Mean nearest-neighbour distance and surface energy for films that contain phosphorus

Below are the mean nearest-neighbour distance and surface energy of 20 films that contain phosphorus, as calculated using PET-OMAD-S in UPET.

```json
[
  {"crystal": "BiP(11-20)", "crystal structure": "R3m", "film": "12.2 Å", "mean nearest-neighbour distance (Å)": 2.70, "surface energy (J/m²)": 0.5},
  {"crystal": "In2SbP(11-20)", "crystal structure": "R3m", "film": "8.9 Å", "mean nearest-neighbour distance (Å)": 2.61, "surface energy (J/m²)": 0.4},
  {"crystal": "In5Sb2P3(100)", "crystal structure": "Imm2", "film": "6.5 Å", "mean nearest-neighbour distance (Å)": 2.59, "surface energy (J/m²)": 0.6},
  {"crystal": "In2AsP(11-20)", "crystal structure": "R3m", "film": "4.2 Å", "mean nearest-neighbour distance (Å)": 2.54, "surface energy (J/m²)": 0.5},
  {"crystal": "TaNbAsP(010)", "crystal structure": "Imm2", "film": "5.1 Å", "mean nearest-neighbour distance (Å)": 2.51, "surface energy (J/m²)": 2.7},
  {"crystal": "AlIn4P5(100)", "crystal structure": "Imm2", "film": "6.2 Å", "mean nearest-neighbour distance (Å)": 2.46, "surface energy (J/m²)": 0.8},
  {"crystal": "WP(001)", "crystal structure": "Pnma", "film": "12.5 Å", "mean nearest-neighbour distance (Å)": 2.44, "surface energy (J/m²)": 2.4},
  {"crystal": "AlIn2P3(010)", "crystal structure": "Imm2", "film": "18.2 Å", "mean nearest-neighbour distance (Å)": 2.43, "surface energy (J/m²)": 0.7},
  {"crystal": "WP2(100)", "crystal structure": "C2/m", "film": "7.4 Å", "mean nearest-neighbour distance (Å)": 2.41, "surface energy (J/m²)": 1.7},
  {"crystal": "Al4SbAsP2(010)", "crystal structure": "Cm", "film": "6.1 Å", "mean nearest-neighbour distance (Å)": 2.40, "surface energy (J/m²)": 0.8},
  {"crystal": "Al2GaInP4(11-20)", "crystal structure": "R3m", "film": "5.9 Å", "mean nearest-neighbour distance (Å)": 2.36, "surface energy (J/m²)": 0.9},
  {"crystal": "AlP(110)", "crystal structure": "zinc blende", "film": "9.7 Å", "mean nearest-neighbour distance (Å)": 2.34, "surface energy (J/m²)": 1.0},
  {"crystal": "GaAlP2(010)", "crystal structure": "Pmc2_1", "film": "13.3 Å", "mean nearest-neighbour distance (Å)": 2.33, "surface energy (J/m²)": 0.9},
  {"crystal": "CaNi2P2(100)", "crystal structure": "I4/mmm", "film": "7.7 Å", "mean nearest-neighbour distance (Å)": 2.33, "surface energy (J/m²)": 1.3},
  {"crystal": "Ga2AsP(100)", "crystal structure": "Pmn2_1", "film": "4.0 Å", "mean nearest-neighbour distance (Å)": 2.32, "surface energy (J/m²)": 0.6},
  {"crystal": "CdSiP2(110)", "crystal structure": "I-42d", "film": "14.0 Å", "mean nearest-neighbour distance (Å)": 2.30, "surface energy (J/m²)": 0.8},
  {"crystal": "GaSbP6(11-20)", "crystal structure": "R3m", "film": "7.3 Å", "mean nearest-neighbour distance (Å)": 2.28, "surface energy (J/m²)": 0.4},
  {"crystal": "HgP4(010)", "crystal structure": "P2_1/c", "film": "15.6 Å", "mean nearest-neighbour distance (Å)": 2.26, "surface energy (J/m²)": 0.6},
  {"crystal": "AlBP2(11-20)", "crystal structure": "P3m1", "film": "3.5 Å", "mean nearest-neighbour distance (Å)": 1.97, "surface energy (J/m²)": 0.7},
  {"crystal": "BP(110)", "crystal structure": "zinc blende", "film": "6.4 Å", "mean nearest-neighbour distance (Å)": 1.90, "surface energy (J/m²)": 2.2}
]
```

The surface energy and the mean nearest-neighbour distance do not appear to be related in any consistent way here.